For 6 crystals that contain hafnium I computed the band gaps with mBJ in VASP. The table gives the results. I used structures that had been relaxed beforehand with PBE. Unlike the other columns, the mean atomic mass follows directly from the formula.

| crystal | structure | mean atomic mass (u) | band gap (eV) |
|---|---|---|---|
| Zr2HfTiSe8 | Amm2 | 86.7 | 0.83 |
| Sc2HfPbO6 | P4/mmm | 57.2 | 1.48 |
| HfTiO4 | P-4m2 | 48.4 | 3.34 |
| ZrHf2TiO8 | Amm2 | 52.0 | 3.63 |
| HfZn2SnO6 | R3 | 52.4 | 4.20 |
| SrHfO3 | I4/mcm | 62.8 | 5.53 |

The largest band gap I found is that of SrHfO3 (5.53 eV). The smallest band gap is that of Zr2HfTiSe8 (0.83 eV). I find no clear link between the mean atomic mass and the band gap in this set.